**Computed outward shift of the neighbours and maximum shift of a host atom for a set of point defects in crystals that contain beryllium**

For 14 point defects in crystals that contain beryllium, the outward shift of the neighbours and maximum shift of a host atom were calculated with PET-OMat-S, using UPET. The results are given in the table below.

<table>
<tr><th>crystal</th><th>crystal structure</th><th>defect</th><th>mean outward shift of neighbours (Å)</th><th>max. shift of a host atom (Å)</th></tr>
<tr><td>ZnBeTeSe</td><td>Pmm2</td><td>Be-on-Te antisite, cell of 32 atoms</td><td>-0.251</td><td>0.670</td></tr>
<tr><td>Be3Ga</td><td>P-6m2</td><td>Be-on-Ga antisite, cell of 48 atoms</td><td>-0.075</td><td>0.075</td></tr>
<tr><td>BeO</td><td>P4_2/mnm</td><td>O vacancy, cell of 31 atoms</td><td>-0.046</td><td>0.065</td></tr>
<tr><td>Zn3BeSeS3</td><td>R3m</td><td>S vacancy (next to 3 Be and 1 Zn), cell of 31 atoms</td><td>-0.030</td><td>0.943</td></tr>
<tr><td>BeCdGe2As4</td><td>I-4</td><td>Ge-on-As antisite, cell of 32 atoms</td><td>-0.026</td><td>0.083</td></tr>
<tr><td>TiVBe4</td><td>F-43m</td><td>Ti vacancy, cell of 23 atoms</td><td>0.001</td><td>0.131</td></tr>
<tr><td>ZnBe3O4</td><td>Amm2</td><td>Zn vacancy, cell of 31 atoms</td><td>0.001</td><td>0.223</td></tr>
<tr><td>TaBe12</td><td>I4/mmm</td><td>Be vacancy (12-fold site), cell of 25 atoms</td><td>0.010</td><td>0.085</td></tr>
<tr><td>TiBe3</td><td>R-3m</td><td>Ti vacancy (16-fold site), cell of 35 atoms</td><td>0.015</td><td>0.123</td></tr>
<tr><td>CrBe2</td><td>P6_3/mmc</td><td>Be-on-Cr antisite, cell of 36 atoms</td><td>0.015</td><td>0.065</td></tr>
<tr><td>BeGeAsP</td><td>R3m</td><td>As-on-Ge antisite, cell of 28 atoms</td><td>0.044</td><td>0.047</td></tr>
<tr><td>BeCo</td><td>CsCl type</td><td>Be-on-Co antisite, cell of 32 atoms</td><td>0.044</td><td>0.059</td></tr>
<tr><td>BeSiN2</td><td>Pna2_1</td><td>N vacancy (site 2 of 2), cell of 31 atoms</td><td>0.077</td><td>0.256</td></tr>
<tr><td>CaBe2Ge2</td><td>P4/nmm</td><td>Ca-on-Ge antisite (5-fold site), cell of 30 atoms</td><td>0.505</td><td>0.645</td></tr>
</table>

The maximum shift of a host atom ranges from 0.047 Å for the As-on-Ge antisite in BeGeAsP to 0.943 Å for the S vacancy in Zn3BeSeS3. The maximum shift of a host atom does not follow the outward shift of the neighbours in any clear way across this set. The mean maximum shift of a host atom is 0.612 Å for the 3 crystals that contain zinc, and 0.149 Å for all the others.